Crystals of space group P1: lattice parameter b, Poisson's ratio, minimum optical phonon frequency and lattice parameter a

The table lists lattice parameter b, Poisson's ratio, minimum optical phonon frequency and lattice parameter a for 9 crystals of space group P1. All values were calculated with SevenNet-l3i5+D3(BJ) in SevenNet 0.13.0.

```
crystal         b (Å)  Poisson's ratio  min. optical phonon at Γ (cm⁻¹)   a (Å)
Si11GeN16       7.788            0.261                           157.04  5.6551
ZrNb2Si3O12     5.884            0.332                            37.10  5.6599
Mg3Ti2ZnSi2O12  6.591            0.275                           114.26  5.1660
Mg3ZnSi2Sn2O12  6.817            0.306                           109.09  5.2269
YTaIBr7         6.732            0.300                            26.99  6.6861
ZrHf3O8         5.215            0.278                           117.49  5.1217
ZrSi3Sn2O12     5.664            0.198                            42.09  5.1262
YTaBr7F         6.481            0.339                            25.03  6.5823
ZrHf2Si3O12     5.808            0.330                            32.74  5.5894
```

The trend is negative. A higher minimum optical phonon frequency usually comes with a lower Poisson's ratio. ZrHf3O8 goes against this trend. Its minimum optical phonon frequency is higher than that of ZrSi3Sn2O12, 117.49 cm⁻¹ against 42.09 cm⁻¹. Yet its Poisson's ratio is higher, 0.278 against 0.198. For minimum optical phonon frequency, Si11GeN16 leads with 157.04 cm⁻¹. YTaBr7F comes last with 25.03 cm⁻¹. Whether each crystal can be made is not shown here. Some are purely hypothetical.